Calculations with RS-DDH in the unnamed code provided the minimum direct gaps of 8 crystals of four elements, which are summarized in the table below. Before these calculations, all structures were relaxed with r2SCAN. Note on the table: the mean atomic mass follows from the formula and is not an output of the calculations.

| crystal | structure | minimum direct gap (eV) | mean atomic mass (u) |
|---|---|---|---|
| Ag2BiSbO4 | C2 | 2.3 | 76 |
| K2BiSbO4 | C2 | 3.5 | 59 |
| TaNbAg2O6 | R3 | 3.6 | 59 |
| K2TaNbO6 | R3m | 4.0 | 45 |
| Cs2BiSbO4 | C2 | 4.2 | 83 |
| TaNbH2O6 | R3 | 4.4 | 37 |
| Na2TaNbO6 | R3 | 4.7 | 42 |
| Li2TaNbO6 | R3 | 5.6 | 38 |

At the upper end of the minimum direct gap column stands Li2TaNbO6 with 5.6 eV. At the lower end stands Ag2BiSbO4 with 2.3 eV. There is a general tendency for the mean atomic mass to be lower in crystals whose minimum direct gap is larger. Not every pair follows the rule. For Cs2BiSbO4 the minimum direct gap is 4.2 eV and for K2BiSbO4 it is 3.5 eV, yet the mean atomic mass of Cs2BiSbO4 (83 u) is higher than that of K2BiSbO4 (59 u). Averaged over the 5 crystals that contain niobium, the minimum direct gap is 4.5 eV. For the remaining crystals the average is 3.3 eV.

Not every crystal considered here is necessarily one that can be made. The calculations do not decide this, and some of the structures exist only on paper.